Calculated mean nearest-neighbour distance and band gap for films that contain aluminium

Calculated values only: mean nearest-neighbour distance and band gap of 13 films that contain aluminium, obtained with Quantum ESPRESSO 7.5 at the PBE level.

| crystal | crystal structure | film | mean nearest-neighbour distance (Å) | band gap (eV) |
|---|---|---|---|---|
| Al2InN3(11-20) | P3m1 | 9.8 Å | 1.905 | 1.12 |
| YAlGaN3(100) | P2_1 | 5.1 Å | 1.916 | 1.54 |
| Y2Al2SeO5(11-20) | – | 11 Å, Se at the surface | 2.009 | 2.75 |
| AlP(11-20) | wurtzite | 11.7 Å | 2.349 | 1.89 |
| Al3Ga2As5(11-20) | R3m | 4.1 Å | 2.421 | 1.79 |
| AlNi(110) | CsCl type | 12.3 Å | 2.474 | 0.00 |
| Al2Pt(110) | antifluorite | 8.4 Å | 2.522 | 0.00 |
| Al2Ru(100) | I4/mmm | 6.3 Å | 2.546 | 0.00 |
| MnAl2Cu(110) | P4/mmm | 8.0 Å | 2.567 | 0.00 |
| Al2WMoSi2(010) | – | 8 Å, Al at the surface | 2.602 | 0.00 |
| AlAg(10-10) | P-3m1 | 7.7 Å | 2.700 | 0.00 |
| TiTaAl4(010) | Amm2 | 3.9 Å | 2.702 | 0.00 |
| Al3Ag(100) | C2/m | 14.3 Å | 2.794 | 0.00 |

At 2.794 Å, the mean nearest-neighbour distance of Al3Ag(100) is the largest in the set, while Al2InN3(11-20) sits at the bottom with 1.905 Å. A larger mean nearest-neighbour distance tends to come with a smaller band gap in this set. AlP(11-20) and Al2InN3(11-20) go against this: AlP(11-20) has the larger mean nearest-neighbour distance (2.349 Å against 1.905 Å), yet its band gap is larger, 1.89 eV against 1.12 eV.